Below are 17 crystals of three elements with their Young's modulus, elastic constant C44, longitudinal speed of sound and Poisson's ratio. All values are calculated, with MACE-MPA-0 in MACE 0.3.16.

```
crystal                    Young's modulus (GPa)  C44 (GPa)  longitudinal speed of sound (km/s)  Poisson's ratio
AlSbO4 (I-4)                               29.34         11                               3.329            0.220
BaSrPt10 (P6/mmm)                         164.31         67                               3.980            0.330
HfTaGe2 (P4/mmm)                          132.99         23                               4.207            0.332
NdGaGe (P-6m2)                            114.24         55                               4.317            0.233
CsAlS2 (Fd-3m)                             27.73         25                               4.333            0.380
AlNi3Bi (P-6m2)                           103.71         29                               4.410            0.355
AlCo2Ag (P-6m2)                           135.99         40                               5.124            0.336
Lu3GaO6 (R3)                              179.44         70                               5.242            0.310
Ca2Zn3O5 (R3m)                             54.17          8                               5.432            0.404
Zn5CuO6 (P31m)                             89.35         29                               5.571            0.382
CoCuRu (P3m1)                             236.50         77                               5.641            0.297
VRuSi (half-Heusler)                      154.57         59                               6.443            0.360
SrGeO3 (cubic perovskite)                 289.45        148                               7.321            0.205
CrGaO3 (R3c)                              226.66         81                               7.591            0.316
YBO3 (cubic perovskite)                   364.62        249                               8.685            0.242
TaSi7C8 (R3m)                             300.35         90                               9.054            0.257
Si4GeC5 (I-4)                             362.83        213                              10.425            0.207
```

- No crystal here has an elastic constant C44 above that of YBO3 (249 GPa) or below that of Ca2Zn3O5 (8 GPa).
- I find that a higher elastic constant C44 usually goes with a higher Young's modulus here.
- One deviation concerns Zn5CuO6 and HfTaGe2: with 29 GPa against 23 GPa, Zn5CuO6 has the higher elastic constant C44, yet its Young's modulus, 89.35 GPa, is lower than the 132.99 GPa of HfTaGe2.